The data cover 7 tantalum-doped crystals. Their change in volume per atom, distance to the site's neighbours and substitution energy were computed in GPAW 26.7.0 at the PBEsol level.

```
crystal  crystal structure                      defect  change in volume (%)  mean distance to neighbours (Å)  substitution energy (eV)
W2MoSi6               C222  Ta-doped, cell of 36 atoms                 0.559                           2.6321                      -0.6
TiNbCo6             P4/mmm  Ta-doped, cell of 32 atoms                 0.076                           2.5344                      -0.2
NbMoB4              P6/mmm  Ta-doped, cell of 24 atoms                 0.001                           2.4109                       0.2
Au                     bcc  Ta-doped, cell of 32 atoms                -0.155                           2.8039                       0.1
Zr3Hf             P6_3/mmc  Ta-doped, cell of 24 atoms                -0.840                           3.1105                       0.7
ZrGa3               I4/mmm  Ta-doped, cell of 36 atoms                -0.999                           2.8652                       1.2
ZrCu4Ag              F-43m  Ta-doped, cell of 24 atoms                -1.159                           2.8578                       1.6
```

A higher substitution energy tends to go with a smaller change in volume per atom. The rule does not hold for every pair. Against the trend, the change in volume per atom of Ta-doped NbMoB4 is larger than that of Ta-doped Au, at 0.001 % against -0.155 %. This holds although the substitution energy of Ta-doped NbMoB4 is higher, at 0.2 eV against 0.1 eV.